**Crystals of space group Imma: formation energy, lattice parameter a and band gap**

The table below lists the formation energy, lattice parameter a and band gap of 8 crystals of space group Imma, as calculated with AM05 in SIESTA 5.4.2. No calculation enters the mean atomic mass, which is determined by the formula of each crystal.

| crystal | formation energy (eV/atom) | mean atomic mass (u) | a (Å) | band gap (eV) |
|---|---|---|---|---|
| ZrAlAg | −0.32 | 75 | 5.3547 | 0.000 |
| ZrAlAu | −0.60 | 105 | 5.2861 | 0.000 |
| ZrAlCu | −0.41 | 61 | 5.0816 | 0.000 |
| ZrAlPd | −0.74 | 75 | 5.2692 | 0.000 |
| BaPbO3 | −1.74 | 79 | 6.0845 | 0.184 |
| MgZnSnO4 | −1.91 | 39 | 6.1194 | 0.858 |
| AlGaH6 | 0.10 | 13 | 6.5254 | 0.889 |
| MgZnSiO4 | −2.44 | 26 | 5.7163 | 3.127 |

For most pairs of crystals in the table, the one with the larger lattice parameter a also has the larger band gap. One departure from this pattern concerns MgZnSnO4 and MgZnSiO4. The lattice parameter a of MgZnSnO4 is larger (6.1194 Å against 5.7163 Å), while its band gap is smaller (0.858 eV against 3.127 eV).